Calculated formation energy and mean nearest-neighbour distance of crystals that contain molybdenum

Listed below are 9 crystals that contain molybdenum together with their formation energy and mean nearest-neighbour distance. These values were obtained from calculations with vdW-DF performed in SIESTA. Values of the mean atomic mass were taken from the chemical formula and did not come from the calculations.

```
crystal	formation energy (eV/atom)	mean nearest-neighbour distance (Å)	mean atomic mass (u)
WMoO6 (P4mm)	-2.2136	1.83	46.97
WMoO5 (Amm2)	-2.1880	1.92	51.40
W3MoO12 (Pmmm)	-2.2965	1.92	52.47
NbMoCN (R3m)	-0.5712	2.17	53.72
TiCu2Mo (Pmn2_1)	0.1674	2.63	67.73
IrMo (Pmma)	-0.3332	2.75	144.09
Nb3W4Mo (Cmm2)	-0.0233	2.78	138.75
TaW2Mo (Pmmm)	-0.1105	2.79	161.15
TaW2Mo (F-43m)	-0.1134	2.80	161.15
```

In most cases, a higher formation energy was accompanied by a larger mean nearest-neighbour distance. This did not hold for TiCu2Mo and TaW2Mo (F-43m). The formation energy of TiCu2Mo, 0.1674 eV/atom, exceeded that of TaW2Mo (F-43m), -0.1134 eV/atom, but the mean nearest-neighbour distance of TiCu2Mo was smaller, at 2.63 Å against 2.80 Å. The formation energy ranged from -2.2965 eV/atom for W3MoO12 to 0.1674 eV/atom for TiCu2Mo.